We calculated the band gaps of 8 crystals of four elements with rSCAN, using GPAW, and collected the results in the table. The crystal structures were relaxed beforehand with another method, PBEsol. Mean atomic masses were taken from the formulas, not from the calculations.

```
crystal           mean atomic mass (u)  band gap (eV)
CaLa2FeO6 (R-3)                   47.0           0.00
ZnSiAsP (P3m1)                    49.8           0.00
CoNiPtRu (Pmmm)                  103.4           0.00
ZnHgSeS (P3m1)                    94.3           0.34
HfSi3Ge2N8 (C2)                   37.1           2.44
SiGeSn2O8 (C2)                    38.8           3.26
Sr2TiSnO6 (I4/m)                  43.8           3.57
Sc2AlGaO6 (R3)                    28.3           5.43
```

Take the 4 crystals that contain oxygen. Their mean band gap is 3.06 eV, against 0.69 eV for the others. Compare the mean atomic mass and band gap columns: a higher mean atomic mass tends to go with a smaller band gap.

One pair that goes against it is ZnHgSeS (mean atomic mass 94.3 u, band gap 0.34 eV) and CaLa2FeO6 (mean atomic mass 47.0 u, band gap 0.00 eV). ZnHgSeS has the higher mean atomic mass, yet its band gap is larger. The same happens with Sr2TiSnO6 and HfSi3Ge2N8: the mean atomic mass of Sr2TiSnO6 is higher (43.8 u against 37.1 u), but its band gap of 3.57 eV is larger than the 2.44 eV of HfSi3Ge2N8.